Point defects in crystals that contain cadmium, distance to the site's neighbours, density of states near the Fermi level and change in volume per atom

This entry lists 8 point defects in crystals that contain cadmium together with their distance to the site's neighbours, density of states near the Fermi level and change in volume per atom, which I obtained from PBEsol calculations in the unnamed code.

```
crystal      crystal structure                      defect  mean distance to neighbours (Å)  DOS within 0.4 eV of the Fermi level (states/eV per atom)  change in volume (%)
Sr2Cd5Pt5                 Amm2                    16.7% Ba                            3.546                                                       0.41                 0.566
CaCdBiF                 P4/nmm  Te-doped, cell of 32 atoms                            3.222                                                       0.14                 0.680
Cd3Pd               Cu3Au type  Pt-doped, cell of 32 atoms                            2.940                                                       0.32                -0.024
Cd3SeS2                  P-3m1                    12.5% Bi                            2.903                                                       0.24                 3.876
CdSe                 rock salt  As-doped, cell of 54 atoms                            2.784                                                       0.26                -0.129
LiCdPt6                 P4/mmm  Ni-doped, cell of 32 atoms                            2.727                                                       0.80                -1.534
CdO                  rock salt                     3.7% As                            2.557                                                       0.13                 2.541
Cd2Co3Ni3N2               Pmmm                     12.5% O                            1.947                                                       0.85                 0.503
```

As far as I can tell, the density of states near the Fermi level and the distance to the site's neighbours vary independently in this table. Sr2Cd5Pt5 with 16.7% Ba has the largest distance to the site's neighbours in the table, 3.546 Å, and Cd2Co3Ni3N2 with 12.5% O the smallest, 1.947 Å.